Single layers: mean nearest-neighbour distance, electron affinity and energy above the bulk

Each row of the table is one of 7 single layers, and the columns give the mean nearest-neighbour distance, electron affinity and energy above the bulk. All values come from calculations with PBE+D4, run in CP2K 2026.2.

| crystal | mean nearest-neighbour distance (Å) | electron affinity (eV) | energy above the bulk (J/m²) |
|---|---|---|---|
| Bi3SbTe6 | 3.07 | 4.34 | 0.46 |
| BiSbTe2Se | 2.99 | 4.37 | 0.44 |
| Bi4Te2Se3S | 2.94 | 4.54 | 0.38 |
| CdCl2 | 2.66 | 4.13 | 0.19 |
| GaSe | 2.46 | 3.87 | 0.35 |
| AlGaCl6 | 2.34 | 4.08 | 0.19 |
| SbPO4 | 1.64 | 2.63 | 0.70 |

The electron affinity and the mean nearest-neighbour distance tend to go together in this table: a larger electron affinity usually comes with a larger mean nearest-neighbour distance. Bi4Te2Se3S and Bi3SbTe6 go against this tendency. The electron affinity of Bi4Te2Se3S (4.54 eV) is larger than that of Bi3SbTe6 (4.34 eV), yet its mean nearest-neighbour distance (2.94 Å) is smaller than the mean nearest-neighbour distance of Bi3SbTe6 (3.07 Å).